Below are 18 point defects in crystals that contain aluminium with their change in volume per atom and density of states near the Fermi level. All values come from r2SCAN calculations run in the unnamed plane-wave code.

```
crystal   crystal structure                      defect  change in volume (%)  DOS within 0.4 eV of the Fermi level (states/eV per atom)
Ti2NbAl9               C2/m  Hf-doped, cell of 36 atoms                  0.99                                                        0.3
ScAl2           cubic Laves                    12.5% Hf                 −0.76                                                        0.5
Y2AlSi2                Immm  Ga-doped, cell of 35 atoms                  0.42                                                        0.4
Al3NiCu                P3m1  Pd-doped, cell of 45 atoms                  1.08                                                        0.2
TiAl3                I4/mmm                    8.33% In                  3.01                                                        0.4
Al4Cu15              P4/mmm                      25% Zn                 −0.28                                                        0.3
Al                   I4/mmm                    3.12% Ir                 −1.54                                                        0.4
Ti3Al8W                Amm2  Mn-doped, cell of 36 atoms                 −0.48                                                        0.5
AlPd              CsCl type  Cd-doped, cell of 32 atoms                  1.30                                                        0.3
Al3Cu                P4/mmm  Sn-doped, cell of 32 atoms                  2.06                                                        0.3
MgAlAu2            P6_3/mmc  Zn-doped, cell of 32 atoms                  0.04                                                        0.2
Al4CuPt                R-3m  Cd-doped, cell of 24 atoms                  1.75                                                        0.3
Al5Mo                  R-3c  Zn-doped, cell of 36 atoms                 −0.09                                                        0.2
Zr5Al2C3               R-3m   B-doped, cell of 30 atoms                  0.95                                                        0.3
AlRu              CsCl type  Sn-doped, cell of 32 atoms                  1.97                                                        0.6
AlFeCo2             Heusler  Zn-doped, cell of 32 atoms                  0.00                                                        0.5
AlCu3                P2_1/m                    12.5% Zn                 −0.34                                                        0.3
TaAl3                I4/mmm  Sc-doped, cell of 36 atoms                  1.11                                                        0.2
```

Knowing the change in volume per atom of a crystal in this table says little about its density of states near the Fermi level. The change in volume per atom is largest for TiAl3 with 8.33% In and smallest for Al with 3.12% Ir, with values of 3.01 % and −1.54 %.